# Summary of ionisation energy, electron affinity and minimum direct gap across films that contain hafnium

Below are ionisation energy, electron affinity and minimum direct gap of 10 films that contain hafnium. All values come from HSE06@PBE calculations run in GPAW 26.7.0. Relaxation was done separately, with PBEsol, ahead of these calculations.

```json
[
  {"crystal": "Hf3Sn3Te2S10(110)", "crystal structure": "–", "film": "8 Å, Te at the surface", "ionisation energy (eV)": 6.052, "electron affinity (eV)": 4.99, "minimum direct gap (eV)": 1.06},
  {"crystal": "Hf3Sn3Se2S10(110)", "crystal structure": "–", "film": "8 Å, Se at the surface", "ionisation energy (eV)": 6.613, "electron affinity (eV)": 4.97, "minimum direct gap (eV)": 1.64},
  {"crystal": "Hf3Sn3Se4O8(010)", "crystal structure": "–", "film": "7 Å, Se at the surface", "ionisation energy (eV)": 6.270, "electron affinity (eV)": 4.85, "minimum direct gap (eV)": 1.76},
  {"crystal": "RbHfAgTe3(010)", "crystal structure": "P2_1/m", "film": "8.3 Å", "ionisation energy (eV)": 5.022, "electron affinity (eV)": 3.10, "minimum direct gap (eV)": 2.01},
  {"crystal": "Zr3Hf3Se4O8(001)", "crystal structure": "–", "film": "8 Å, Se at the surface", "ionisation energy (eV)": 6.963, "electron affinity (eV)": 4.33, "minimum direct gap (eV)": 2.64},
  {"crystal": "HfGeO4(100)", "crystal structure": "Cmmm", "film": "13.0 Å", "ionisation energy (eV)": 9.227, "electron affinity (eV)": 6.38, "minimum direct gap (eV)": 2.84},
  {"crystal": "Cs2HfS3(010)", "crystal structure": "P2_1/m", "film": "3.9 Å", "ionisation energy (eV)": 5.253, "electron affinity (eV)": 1.59, "minimum direct gap (eV)": 3.68},
  {"crystal": "Zr2Hf3O10(001)", "crystal structure": "–", "film": "8 Å, Zr at the surface", "ionisation energy (eV)": 6.288, "electron affinity (eV)": 1.37, "minimum direct gap (eV)": 4.93},
  {"crystal": "Cs2HfCl6(111)", "crystal structure": "Fm-3m", "film": "17.9 Å", "ionisation energy (eV)": 7.787, "electron affinity (eV)": 1.97, "minimum direct gap (eV)": 5.82},
  {"crystal": "ZrHfO4(010)", "crystal structure": "P2_1/m", "film": "3.4 Å", "ionisation energy (eV)": 8.439, "electron affinity (eV)": 2.15, "minimum direct gap (eV)": 6.29}
]
```

ZrHfO4(010) has the largest minimum direct gap (6.29 eV), Hf3Sn3Te2S10(110) the smallest (1.06 eV). As a rule, though not without exceptions, a crystal with a larger electron affinity has a smaller minimum direct gap. Not every pair follows this. For HfGeO4(100) the electron affinity is 6.38 eV, for Hf3Sn3Se4O8(010) it is 4.85 eV, yet the minimum direct gap of HfGeO4(100), at 2.84 eV, is larger than the 1.76 eV of Hf3Sn3Se4O8(010). The mean minimum direct gap is 1.49 eV among the 3 crystals that contain tin and 4.03 eV among the rest.